Here we have 17 point defects in crystals that contain germanium. Their outward shift of the neighbours and defect formation energy were computed with PBE, using GPAW.

<table>
<tr><th>crystal</th><th>crystal structure</th><th>defect</th><th>mean outward shift of neighbours (Å)</th><th>defect formation energy (eV)</th></tr>
<tr><td>Si2Ge3SnN8</td><td>Pm</td><td>Si vacancy (site 1 of 2), cell of 27 atoms</td><td>0.01</td><td>10.654</td></tr>
<tr><td>Si3Ge</td><td>P2/m</td><td>Si vacancy (next to 4 Si), cell of 31 atoms</td><td>-0.17</td><td>3.477</td></tr>
<tr><td>Li2Be2GeS</td><td>P4mm</td><td>Be-on-Ge antisite, cell of 24 atoms</td><td>-0.08</td><td>1.873</td></tr>
<tr><td>GeS2</td><td>I-42d</td><td>S-on-Ge antisite, cell of 24 atoms</td><td>0.03</td><td>3.730</td></tr>
<tr><td>Si4Ge</td><td>R3m</td><td>Ge vacancy (site 2 of 2), cell of 29 atoms</td><td>-0.35</td><td>3.334</td></tr>
<tr><td>SiGe2SnO8</td><td>Cmm2</td><td>Sn-on-Ge antisite (site 1 of 2), cell of 24 atoms</td><td>0.09</td><td>0.434</td></tr>
<tr><td>W4Si7Ge</td><td>Amm2</td><td>Si vacancy (site 3 of 5), cell of 23 atoms</td><td>-0.03</td><td>2.135</td></tr>
<tr><td>Si5Ge6Sn</td><td>Cm</td><td>Si vacancy (site 2 of 5), cell of 35 atoms</td><td>-0.11</td><td>2.570</td></tr>
<tr><td>Si3Ge3SnC</td><td>R3m</td><td>Si-on-C antisite, cell of 32 atoms</td><td>0.36</td><td>-0.866</td></tr>
<tr><td>GeO2</td><td>Pa-3</td><td>Ge vacancy, cell of 23 atoms</td><td>0.15</td><td>5.148</td></tr>
<tr><td>Si3Ge2C</td><td>P3m1</td><td>C vacancy (4-fold site), cell of 35 atoms</td><td>-0.20</td><td>-2.021</td></tr>
<tr><td>Ta2W2Si7Ge</td><td>Imm2</td><td>Si vacancy (site 3 of 7), cell of 23 atoms</td><td>-0.01</td><td>2.519</td></tr>
<tr><td>Si5Ge</td><td>P-3m1</td><td>Ge-on-Si antisite (site 1 of 5), cell of 48 atoms</td><td>0.04</td><td>0.088</td></tr>
<tr><td>Ge3Sn</td><td>P6_3mc</td><td>Ge-on-Sn antisite, cell of 32 atoms</td><td>-0.11</td><td>-0.136</td></tr>
<tr><td>Si5GeN8</td><td>R-3m</td><td>Si vacancy (4-fold site), cell of 27 atoms</td><td>0.20</td><td>9.637</td></tr>
<tr><td>NbGe2</td><td>P6_222</td><td>Nb-on-Ge antisite, cell of 27 atoms</td><td>0.01</td><td>2.416</td></tr>
<tr><td>Ge</td><td>diamond</td><td>Ge vacancy, cell of 31 atoms</td><td>-0.21</td><td>2.595</td></tr>
</table>

Looking at the defect formation energy, the Si vacancy in Si2Ge3SnN8 sits at the top with 10.654 eV, while the C vacancy in Si3Ge2C is at the bottom with -2.021 eV. Sorting the table by outward shift of the neighbours does not bring the defect formation energy into any clear order. Defect energies here are for neutral defects, with atoms taken from or given to the pure elements.